# Summary of density, formation energy and volume per atom across crystals of space group Cm that contain tin

Calculated density, formation energy and volume per atom for 12 crystals of space group Cm that contain tin are tabulated here. Method: r2SCAN, program: GPAW 26.7.0. Unlike the other columns, the mean atomic mass needs no calculation: the formula fixes it.

```
crystal,density (g/cm³),formation energy (eV/atom),volume per atom (Å³),mean atomic mass (u)
Si3SnC2,3.911,0.5679,16.1,37.83
Si3GeSnC,4.195,0.3882,19.0,47.93
SiGe4SnC6,5.709,0.3330,12.3,42.45
Si4GeSn2C,4.321,0.2909,20.9,54.30
Si3Sn5,4.853,0.1507,29.0,84.73
Ge2SnPb,6.512,0.1427,30.0,117.79
GeSn3Pb3,6.958,0.1189,35.8,150.05
Si2GeSn,4.261,0.1153,24.1,61.88
Si3Ge2Sn,4.146,0.0977,23.2,58.04
Si5Ge6Sn,4.272,0.0497,22.5,57.91
Ge4Sn3Te6Se,6.035,-0.1429,29.3,106.52
Sc2GeSnO7,4.449,-2.6897,13.3,35.75
```

The volume per atom is largest for GeSn3Pb3 and smallest for SiGe4SnC6, at 35.8 Å³ and 12.3 Å³. Crystals with a larger volume per atom mostly have a higher mean atomic mass. Si3SnC2 and SiGe4SnC6 run against this: Si3SnC2 has the larger volume per atom (16.1 Å³ against 12.3 Å³), yet its mean atomic mass is lower, 37.83 u against 42.45 u.